## Calculated refractive index, transverse speed of sound, Poisson's ratio and longitudinal speed of sound for crystals of three elements

This table covers 11 crystals of three elements. Their refractive index, transverse speed of sound, Poisson's ratio and longitudinal speed of sound were calculated in the unnamed code at the PBEsol level.

| crystal | structure | long-wavelength refractive index | transverse speed of sound (km/s) | Poisson's ratio | longitudinal speed of sound (km/s) |
|---|---|---|---|---|---|
| K2Na3I5 | I4/mmm | 1.798 | 1.5 | 0.28 | 2.6 |
| Y3AlO6 | R3 | 2.051 | 3.7 | 0.30 | 6.9 |
| Cs4BrCl3 | Im-3m | 1.740 | 1.6 | 0.25 | 2.7 |
| CaMgSe2 | C2/m | 2.226 | 1.9 | 0.37 | 4.3 |
| LuYF6 | P2/m | 1.565 | 2.8 | 0.29 | 5.1 |
| Mg6Se5S | R3 | 2.161 | 2.2 | 0.36 | 4.7 |
| MgAs2O6 | C2/m | 1.864 | 3.0 | 0.22 | 5.0 |
| NbAsO4 | P-1 | 2.345 | 2.8 | 0.16 | 4.4 |
| Lu2Si2O7 | C2/m | 1.824 | 3.2 | 0.31 | 6.2 |
| Al3InN4 | P-43m | 2.315 | 4.6 | 0.28 | 8.3 |
| MgGa2Te4 | I-4 | 3.046 | 1.8 | 0.27 | 3.1 |

In this set, the refractive index is highest for MgGa2Te4 (3.046) and lowest for LuYF6 (1.565). In this table, refractive index and transverse speed of sound show no clear relation.